**Table of change in volume per atom, density of states near the Fermi level and distance to the site's neighbours for point defects in crystals that contain titanium**

Below are 17 point defects in crystals that contain titanium. The change in volume per atom, density of states near the Fermi level and distance to the site's neighbours in the table come from PBE calculations run in VASP 6.6.1.

| crystal | crystal structure | defect | change in volume (%) | DOS within 0.4 eV of the Fermi level (states/eV per atom) | mean distance to neighbours (Å) |
|---|---|---|---|---|---|
| HfTi4N5 | C2/m | O-doped, cell of 30 atoms | 0.3 | 0.422 | 2.266 |
| TiNbN2 | Pmm2 | 6.25% C | 0.5 | 0.605 | 2.209 |
| TiAlCoPt | Pmmm | 25% Sc | 1.9 | 0.655 | 2.801 |
| HfTiSi4 | Amm2 | 5% Al | 0.4 | 0.272 | 2.685 |
| TiNb3Mo2C3 | P3m1 | 16.7% N | -0.3 | 0.553 | 2.134 |
| TiN | rock salt | W-doped, cell of 32 atoms | 0.4 | 0.425 | 2.154 |
| Ti3NbCN3 | R3m | 8.33% O | 0.3 | 0.406 | 2.220 |
| Ti2O | CdI2 type | 5.56% W | 0.0 | 0.457 | 2.242 |
| TiAlPdAs | Pmn2_1 | 12.5% Zn | 0.4 | 0.729 | 2.865 |
| Ti6Al16Pt7 | Fm-3m | Sn-doped, cell of 29 atoms | 1.9 | 0.385 | 2.891 |
| HfTiH4 | R-3m | Fe-doped, cell of 24 atoms | -3.0 | 0.413 | 1.836 |
| Ti2C | Fd-3m | 12.5% B | 1.0 | 0.585 | 2.163 |
| Ti2CN | R-3m | 7.14% Zr | 2.2 | 0.323 | 2.223 |
| HfTiCN | P4/mmm | 25% Zr, +0.5% biaxial strain in the (001) plane | 0.2 | 0.290 | 2.251 |
| TiNb2MoN4 | P-6m2 | Bi-doped, cell of 32 atoms | 3.9 | 0.539 | 2.389 |
| TiCu4W | F-43m | 12.5% Ta | 0.5 | 1.106 | 2.896 |
| Ti4CN3 | R-3m | 8.33% O | 0.3 | 0.379 | 2.206 |

For this set, knowing the density of states near the Fermi level tells you little about the change in volume per atom. The density of states near the Fermi level ranges from 0.272 states/eV per atom for HfTiSi4 with 5% Al up to 1.106 states/eV per atom for TiCu4W with 12.5% Ta. Averaged over the 4 entries that contain hafnium, the density of states near the Fermi level is 0.349 states/eV per atom. The remaining crystals average 0.550 states/eV per atom. Ti3NbCN3 with 8.33% O and Fe-doped HfTiH4 have nearly the same density of states near the Fermi level (0.406 states/eV per atom and 0.413 states/eV per atom), but clearly different changes in volume per atom: 0.3 % and -3.0 %.